# Calculated defect formation energy and maximum gap near the Fermi level of hydrogen interstitials in crystals that contain oxygen

This table collects calculated defect formation energy and maximum gap near the Fermi level for 11 hydrogen interstitials in crystals that contain oxygen. All values come from r2SCAN calculations carried out in GPAW.

<table>
<tr><th>crystal</th><th>crystal structure</th><th>defect</th><th>defect formation energy (eV)</th><th>max. gap near the Fermi level (eV)</th></tr>
<tr><td>BaPbO3</td><td>Imma</td><td>H interstitial, cell of 31 atoms</td><td>-0.76</td><td>0.22</td></tr>
<tr><td>Au2O3</td><td>Fdd2</td><td>H interstitial, cell of 31 atoms</td><td>-0.51</td><td>1.03</td></tr>
<tr><td>BiAsO4</td><td>P2_1/c</td><td>H interstitial, cell of 25 atoms</td><td>0.87</td><td>1.50</td></tr>
<tr><td>GeSn3O8</td><td>Pmmm</td><td>H interstitial, cell of 25 atoms</td><td>0.90</td><td>1.67</td></tr>
<tr><td>NbAlPb2O6</td><td>Pmm2</td><td>H interstitial, cell of 31 atoms</td><td>1.35</td><td>1.56</td></tr>
<tr><td>Ge4PbO9</td><td>C2</td><td>H interstitial, cell of 29 atoms</td><td>1.78</td><td>4.25</td></tr>
<tr><td>HfSiGeSnO8</td><td>I-4m2</td><td>H interstitial, cell of 25 atoms</td><td>1.84</td><td>2.86</td></tr>
<tr><td>YScTa2O8</td><td>P2</td><td>H interstitial, cell of 25 atoms</td><td>2.06</td><td>3.66</td></tr>
<tr><td>LuYTa2O8</td><td>C2</td><td>H interstitial, cell of 25 atoms</td><td>2.25</td><td>3.69</td></tr>
<tr><td>Ba2ZrSnO6</td><td>P4/mmm</td><td>H interstitial, cell of 31 atoms</td><td>2.95</td><td>3.72</td></tr>
<tr><td>HfO2</td><td>Pca2_1</td><td>H interstitial, cell of 25 atoms</td><td>3.17</td><td>4.82</td></tr>
</table>

A higher defect formation energy generally goes with a larger maximum gap near the Fermi level in this table, with some exceptions. Compared with the H interstitial in Ge4PbO9, the H interstitial in YScTa2O8 has the higher defect formation energy (2.06 eV against 1.78 eV) and yet the smaller maximum gap near the Fermi level (3.66 eV against 4.25 eV). Of the crystals listed, the H interstitial in HfO2 has the largest maximum gap near the Fermi level, at 4.82 eV, and the H interstitial in BaPbO3 the smallest, at 0.22 eV. Only neutral defects are treated, and the energies refer to atoms exchanged with the pure elements.